### Calculated mean nearest-neighbour distance and density of crystals of two elements

This table holds calculated mean nearest-neighbour distance and density for 14 crystals of two elements, obtained with PET-OMat-S+D3(BJ) in UPET. The mean atomic mass came from the formula, not from the calculations.

```
crystal,structure,mean nearest-neighbour distance (Å),density (g/cm³),mean atomic mass (u)
SnO2,P3_221,1.97,5.1,50.2
ZnF2,Pbcn,2.02,4.9,34.5
CdO,wurtzite,2.21,6.4,64.2
RuS2,Pnnm,2.24,6.1,55.1
ZnS,zinc blende,2.33,4.2,48.7
RuSi,P2_13,2.38,8.4,64.6
RuSe2,Pnnm,2.45,7.9,86.3
CdAs2,I4_122,2.54,5.8,87.4
Tl2O,R-3m,2.55,10.2,141.6
ZnSb,Pbca,2.64,6.5,93.6
Sb2Se3,Pnma,2.69,6.0,96.1
SbSe2,C2/c,2.69,5.7,93.2
BaSe,CsCl type,3.43,5.8,108.2
BaTe,rock salt,3.50,5.1,132.5
```

- BaTe had the largest mean nearest-neighbour distance, 3.50 Å, and SnO2 the smallest, 1.97 Å.
- A higher mean atomic mass tended to go with a larger mean nearest-neighbour distance.
- One exception was Tl2O: its mean atomic mass was higher than that of Sb2Se3 (141.6 u against 96.1 u), yet its mean nearest-neighbour distance was smaller (2.55 Å against 2.69 Å).